## Calculated formation energy and volume per atom for crystals that contain indium

For 11 crystals that contain indium, the formation energy and volume per atom were calculated with PBEsol using VASP. The values are given below.

```
crystal                 formation energy (eV/atom)  volume per atom (Å³)
Al2GaIn5Sb2N6 (Pm)                          −0.311                16.836
In5BN6 (P3m1)                                0.093                14.006
Al3In3As5P (Cm)                             −0.308                24.942
InCu (P4/mmm)                                0.127                16.723
In12BiSb4AsP6 (Cm)                          −0.083                29.520
GaIn4Sb3As2 (Imm2)                          −0.118                30.661
YGaInN3 (Imm2)                              −0.572                12.198
InAg5AuSn (I2_12_12_1)                      −0.061                17.991
Ga2In2BiSbP2 (P3m1)                          0.014                27.564
Ga5InP6 (P3m1)                              −0.344                20.922
InAg3 (I4/mmm)                              −0.065                17.723
```

The values of volume per atom show no clear dependence on formation energy here. When only the 3 crystals that contain arsenic are considered, the mean volume per atom is 28.374 Å³. The rest average 17.995 Å³.

In terms of volume per atom, GaIn4Sb3As2 comes out on top with 30.661 Å³, and YGaInN3 at the bottom with 12.198 Å³. Although the formation energy is nearly equal for Al2GaIn5Sb2N6 (−0.311 eV/atom) and Al3In3As5P (−0.308 eV/atom), their volume per atom differs clearly: 16.836 Å³ against 24.942 Å³.